**Point defects in crystals that contain arsenic: distance to the site's neighbours, maximum gap near the Fermi level and change in volume per atom**

For this part of the report, 10 point defects in crystals that contain arsenic were calculated with r2SCAN+rVV10 in the unnamed code, and their distance to the site's neighbours, maximum gap near the Fermi level and change in volume per atom are given in the table.

```json
[
  {"crystal": "Al3Ga4As5P2", "crystal structure": "R3m", "defect": "In-doped, cell of 42 atoms", "mean distance to neighbours (Å)": 2.58, "max. gap near the Fermi level (eV)": 1.233, "change in volume (%)": 1.228},
  {"crystal": "Cd2Si2As3P", "crystal structure": "C2", "defect": "S-doped, cell of 32 atoms", "mean distance to neighbours (Å)": 2.50, "max. gap near the Fermi level (eV)": 1.052, "change in volume (%)": 0.658},
  {"crystal": "Ba2MgAs2", "crystal structure": "Cmc2_1", "defect": "Rb-doped, cell of 30 atoms", "mean distance to neighbours (Å)": 3.41, "max. gap near the Fermi level (eV)": 1.268, "change in volume (%)": 0.224},
  {"crystal": "Al8SbAs7", "crystal structure": "C2", "defect": "Ga-doped, cell of 32 atoms", "mean distance to neighbours (Å)": 2.49, "max. gap near the Fermi level (eV)": 1.576, "change in volume (%)": -0.078},
  {"crystal": "BeSnAs2", "crystal structure": "I-42d", "defect": "25% In", "mean distance to neighbours (Å)": 2.62, "max. gap near the Fermi level (eV)": 0.883, "change in volume (%)": -0.291},
  {"crystal": "Al3As2P", "crystal structure": "P3m1", "defect": "S-doped, cell of 24 atoms", "mean distance to neighbours (Å)": 2.46, "max. gap near the Fermi level (eV)": 1.397, "change in volume (%)": -0.491},
  {"crystal": "Ga3In2As5", "crystal structure": "R3m", "defect": "Si-doped, cell of 30 atoms", "mean distance to neighbours (Å)": 2.38, "max. gap near the Fermi level (eV)": 0.277, "change in volume (%)": -0.908},
  {"crystal": "InAs", "crystal structure": "wurtzite", "defect": "Zn-doped, cell of 48 atoms", "mean distance to neighbours (Å)": 2.47, "max. gap near the Fermi level (eV)": 0.241, "change in volume (%)": -1.081},
  {"crystal": "ZnSnAs2", "crystal structure": "I-42d", "defect": "Ga-doped, cell of 32 atoms", "mean distance to neighbours (Å)": 2.46, "max. gap near the Fermi level (eV)": 0.460, "change in volume (%)": -1.644},
  {"crystal": "Al2AsP", "crystal structure": "P3m1", "defect": "C-doped, cell of 48 atoms", "mean distance to neighbours (Å)": 2.03, "max. gap near the Fermi level (eV)": 1.434, "change in volume (%)": -2.189}
]
```

I found that a larger change in volume per atom usually went together with a larger distance to the site's neighbours. In-doped Al3Ga4As5P2 and Rb-doped Ba2MgAs2 went against this. With 1.228 %, In-doped Al3Ga4As5P2 had a larger change in volume per atom than Rb-doped Ba2MgAs2, which had 0.224 %. Even so, the distance to the site's neighbours of In-doped Al3Ga4As5P2, 2.58 Å, was smaller than that of Rb-doped Ba2MgAs2, 3.41 Å.